Entries: 10 crystals that contain oxygen. For each, formation energy, mean nearest-neighbour distance and minimum direct gap as calculated with LDA (CP2K).

| crystal | formation energy (eV/atom) | mean nearest-neighbour distance (Å) | minimum direct gap (eV) |
|---|---|---|---|
| Al3GaO6 (R-3) | -2.9830 | 1.85 | 5.05 |
| KTl2AsO4 (I-42m) | -1.3036 | 2.06 | 0.51 |
| GeO2 (P6_222) | -1.8043 | 1.71 | 3.60 |
| KScSn2O6 (Amm2) | -2.1757 | 2.06 | 2.25 |
| Ca3ZnO4 (Pm-3m) | -2.7645 | 2.31 | 1.23 |
| TiZnO3 (Imma) | -2.6305 | 1.91 | 1.89 |
| AlInCu2O4 (R-3m) | -1.7047 | 1.88 | 1.38 |
| PbTiO3 (cubic perovskite) | -2.5709 | 2.10 | 1.52 |
| ZnSiO3 (Ibam) | -2.4400 | 1.67 | 3.71 |
| Bi4INO4 (C2/m) | -0.7106 | 2.34 | 0.19 |

Range of mean nearest-neighbour distance: from 1.67 Å for ZnSiO3 to 2.34 Å for Bi4INO4. Where the minimum direct gap is larger, the mean nearest-neighbour distance is mostly smaller. Exception: KScSn2O6 has the larger minimum direct gap (2.25 eV vs 1.38 eV for AlInCu2O4), but its mean nearest-neighbour distance is larger (2.06 Å vs 1.88 Å).